Using vdW-DF-cx as implemented in SIESTA, the mean nearest-neighbour distance and lattice parameter b were calculated for 10 crystals of space group P2/m. The results are shown below.

| crystal | mean nearest-neighbour distance (Å) | b (Å) |
|---|---|---|
| TaVO5 | 1.84 | 3.666 |
| Hf5TaN6 | 2.24 | 3.179 |
| PtMoS4 | 2.41 | 3.391 |
| HfPtS4 | 2.45 | 3.590 |
| ZrTiSn2S8 | 2.53 | 3.611 |
| NbPtSe4 | 2.58 | 3.644 |
| HfPtSe4 | 2.59 | 3.746 |
| Cu3AuSn4 | 2.64 | 4.261 |
| GeSnSe4 | 2.66 | 3.776 |
| HfPtTe4 | 2.78 | 4.003 |

On the whole, a larger lattice parameter b goes with a larger mean nearest-neighbour distance in this table. A case that runs against it is TaVO5, whose lattice parameter b of 3.666 Å exceeds the 3.590 Å of HfPtS4, while its mean nearest-neighbour distance of 1.84 Å is smaller than the value for HfPtS4, 2.45 Å. TaVO5 and NbPtSe4 have nearly the same lattice parameter b (3.666 Å and 3.644 Å), but clearly different mean nearest-neighbour distances (1.84 Å and 2.58 Å). In this set, no crystal has a mean nearest-neighbour distance above that of HfPtTe4 (2.78 Å), and none has one below that of TaVO5 (1.84 Å). When one element is replaced by the one below it in the periodic table, the mean nearest-neighbour distance goes up each time (HfPtS4 2.45 Å, HfPtSe4 2.59 Å, HfPtTe4 2.78 Å).